Results for crystals of space group C2/m: mean nearest-neighbour distance and density

This table gives calculated values of the mean nearest-neighbour distance and density for 19 crystals of space group C2/m. The calculations used LDA and were carried out in VASP. The mean atomic mass given in the table is not a result of the calculations. It follows directly from the chemical formula.

<table>
<tr><th>crystal</th><th>mean nearest-neighbour distance (Å)</th><th>density (g/cm³)</th><th>mean atomic mass (u)</th></tr>
<tr><td>NiCu5</td><td>2.47</td><td>9.68</td><td>62.7</td></tr>
<tr><td>CrMo3N2</td><td>2.01</td><td>9.21</td><td>61.3</td></tr>
<tr><td>Nb6C5</td><td>2.13</td><td>7.91</td><td>56.1</td></tr>
<tr><td>HfSn3O8</td><td>2.05</td><td>7.64</td><td>55.2</td></tr>
<tr><td>In</td><td>3.01</td><td>7.60</td><td>114.8</td></tr>
<tr><td>HfGe3O8</td><td>1.90</td><td>7.32</td><td>43.7</td></tr>
<tr><td>Cd4Te2SeS</td><td>2.79</td><td>7.25</td><td>102.0</td></tr>
<tr><td>Li2TaVN4</td><td>2.01</td><td>6.80</td><td>37.7</td></tr>
<tr><td>Ti2NbN3</td><td>2.10</td><td>6.69</td><td>38.4</td></tr>
<tr><td>La2Sc2InN5</td><td>2.29</td><td>6.62</td><td>55.3</td></tr>
<tr><td>HfSi3O8</td><td>1.80</td><td>6.19</td><td>32.6</td></tr>
<tr><td>La2AlGaSe6</td><td>2.56</td><td>6.01</td><td>84.8</td></tr>
<tr><td>Sc3AlIn2N6</td><td>2.15</td><td>6.00</td><td>39.6</td></tr>
<tr><td>Ge3Sn</td><td>2.49</td><td>5.50</td><td>84.1</td></tr>
<tr><td>SnSeS</td><td>2.61</td><td>5.45</td><td>76.6</td></tr>
<tr><td>ScInBN3</td><td>1.81</td><td>5.01</td><td>35.4</td></tr>
<tr><td>Li5AuCl6</td><td>2.38</td><td>3.65</td><td>37.0</td></tr>
<tr><td>MgP2O6</td><td>1.58</td><td>3.13</td><td>20.2</td></tr>
<tr><td>CsRb4</td><td>4.64</td><td>1.95</td><td>95.0</td></tr>
</table>

The values of the mean nearest-neighbour distance span the interval between 1.58 Å, found for MgP2O6, and 4.64 Å, found for CsRb4. Crystals with a higher mean atomic mass generally have a larger mean nearest-neighbour distance as well, although the relation is not strict. CrMo3N2 and Li5AuCl6 do not follow the tendency. The mean atomic mass is 61.3 u for CrMo3N2 and 37.0 u for Li5AuCl6, so higher for CrMo3N2, while the mean nearest-neighbour distance of CrMo3N2 (2.01 Å) is smaller than that of Li5AuCl6 (2.38 Å).